Mean nearest-neighbour distance and Drude plasma energy for crystals with the hcp structure

The table below lists the mean nearest-neighbour distance and Drude plasma energy of 7 crystals with the hcp structure, calculated with PBE in SIESTA 5.4.2.

```
crystal  mean nearest-neighbour distance (Å)  Drude plasma energy (eV)
Sc                                    3.2128                       3.8
Pb                                    3.5431                       8.2
Ag                                    2.9472                       9.0
Ca                                    3.8572                       3.6
Zn                                    2.6302                       9.1
Y                                     3.5325                       4.0
Ru                                    2.6636                       8.6
```

The Drude plasma energy and the mean nearest-neighbour distance broadly move in opposite directions. Crystals with a higher Drude plasma energy mostly have a smaller mean nearest-neighbour distance. Compare Pb with Sc. The Drude plasma energy is 8.2 eV for Pb and 3.8 eV for Sc, so it is higher for Pb, yet the mean nearest-neighbour distance of Pb, 3.5431 Å, is larger than the 3.2128 Å of Sc. The largest mean nearest-neighbour distance in the table belongs to Ca (3.8572 Å), and the smallest to Zn (2.6302 Å).